### Table of mean nearest-neighbour distance, minimum direct gap, formation energy and density for crystals that contain selenium

The table below lists the mean nearest-neighbour distance, minimum direct gap, formation energy and density of 8 crystals that contain selenium, all calculated with vdW-DF in SIESTA 5.4.2. These results don't show whether each crystal can be made. Some have only been described on paper.

| crystal | mean nearest-neighbour distance (Å) | minimum direct gap (eV) | formation energy (eV/atom) | density (g/cm³) |
|---|---|---|---|---|
| LaAuSe2 (Pnnm) | 2.69 | 1.899 | -1.3187 | 6.74 |
| ZrCdSeC (P3m1) | 2.26 | 1.131 | -0.1002 | 4.99 |
| Zr2HfTiSe8 (Amm2) | 2.61 | 0.663 | -1.2577 | 4.97 |
| ZnCdSeS (P3m1) | 2.50 | 0.754 | -0.8192 | 4.65 |
| MgSe (rock salt) | 2.81 | 2.435 | -1.3660 | 3.88 |
| MgCdSeS (P3m1) | 2.57 | 1.227 | -1.1620 | 3.74 |
| MgZrSeC (P3m1) | 2.24 | 1.179 | -0.3847 | 3.67 |
| CaZrSeC (P3m1) | 2.30 | 1.084 | -0.6751 | 3.38 |

MgSe has the largest mean nearest-neighbour distance in the table at 2.81 Å, and MgZrSeC the smallest at 2.24 Å. Mean nearest-neighbour distance and formation energy tend to move in opposite directions here. The crystals with a larger mean nearest-neighbour distance mostly show a lower formation energy. ZrCdSeC and MgZrSeC go against this. ZrCdSeC has the larger mean nearest-neighbour distance of the two (2.26 Å against 2.24 Å), yet its formation energy is higher: -0.1002 eV/atom against -0.3847 eV/atom.